The table below lists the maximum shift of a host atom and outward shift of the neighbours of 15 lead vacancies in crystals that contain lead, all calculated with PBEsol in Quantum ESPRESSO.

| crystal | crystal structure | defect | max. shift of a host atom (Å) | mean outward shift of neighbours (Å) |
|---|---|---|---|---|
| Pb3O4 | P4_2/mbc | Pb vacancy (3-fold site), cell of 27 atoms | 1.28 | −0.100 |
| Au2Pb | cubic Laves | Pb vacancy, cell of 23 atoms | 0.46 | −0.072 |
| GePbC2 | P-4m2 | Pb vacancy, cell of 31 atoms | 0.24 | −0.021 |
| PbTe | rock salt | Pb vacancy, cell of 31 atoms | 0.04 | 0.007 |
| Sr3PbO | Pm-3m | Pb vacancy, cell of 39 atoms | 0.04 | 0.043 |
| ZrTi2Pb3O9 | P4mm | Pb vacancy (site 3 of 3), cell of 29 atoms | 0.12 | 0.045 |
| NbAlPb2O6 | Pmm2 | Pb vacancy, cell of 29 atoms | 0.71 | 0.054 |
| PbS | rock salt | Pb vacancy, cell of 31 atoms | 0.07 | 0.055 |
| Pb3SeS2 | I4/mmm | Pb vacancy (next to 2 S and 4 Se), cell of 29 atoms | 0.09 | 0.066 |
| ZrTiPb2O6 | P4mm | Pb vacancy (site 2 of 2), cell of 29 atoms | 0.38 | 0.090 |
| Pb2SeS | R-3m | Pb vacancy, cell of 27 atoms | 0.18 | 0.119 |
| PbCl2 | fluorite | Pb vacancy, cell of 23 atoms | 0.15 | 0.151 |
| WMoPb2O8 | I-4 | Pb vacancy (site 1 of 2), cell of 23 atoms | 0.59 | 0.212 |
| Rh3Pb2Se2 | R-3m | Pb vacancy (6-fold site), cell of 27 atoms | 0.24 | 0.219 |
| PbF2 | R-3m | Pb vacancy, −3% biaxial strain in the (111) plane, cell of 23 atoms | 0.41 | 0.391 |

The maximum shift of a host atom does not follow the outward shift of the neighbours in any obvious way here.